Computed band gap, electron affinity and mean nearest-neighbour distance of films that contain selenium

The table below lists the band gap, electron affinity and mean nearest-neighbour distance of 11 films that contain selenium. All values were calculated with PBE in VASP 6.6.1.

| crystal | crystal structure | film | band gap (eV) | electron affinity (eV) | mean nearest-neighbour distance (Å) |
|---|---|---|---|---|---|
| Li2Se(110) | antifluorite | 12.8 Å | 3.2 | 2.096 | 2.555 |
| Zn4CdSeS4(11-20) | R3m | 3.9 Å | 2.6 | 3.486 | 2.304 |
| CaSe(001) | rock salt | 8.8 Å | 2.3 | 2.500 | 2.940 |
| Zn2SeS(010) | Pmc2_1 | 13.7 Å | 1.7 | 4.033 | 2.376 |
| Zn2CdSe3(11-20) | P3m1 | 8.3 Å | 1.6 | 4.125 | 2.471 |
| Cd3Hg2Te4Se(100) | I-4m2 | 4.6 Å | 1.4 | 3.795 | 2.741 |
| CdHgSeS(11-20) | P3m1 | 8.6 Å | 1.2 | 4.625 | 2.555 |
| Mg3SnPb2Se6(010) | C2/m | 12.4 Å | 0.9 | 3.509 | 2.697 |
| MgHg2Te2Se(100) | I-4m2 | 6.9 Å | 0.8 | 4.381 | 2.739 |
| Hg2TeSe(11-20) | P3m1 | 9.1 Å | 0.7 | 4.575 | 2.699 |
| SnSe2(001) | Fd-3m | 5.5 Å | 0.7 | 4.867 | 2.636 |

As a rule, crystals with a larger electron affinity have a smaller band gap, though the tendency is not strict. One exception is Zn2CdSe3(11-20). Its electron affinity is larger than that of Mg3SnPb2Se6(010) (4.125 eV against 3.509 eV), yet its band gap is larger (1.6 eV against 0.9 eV).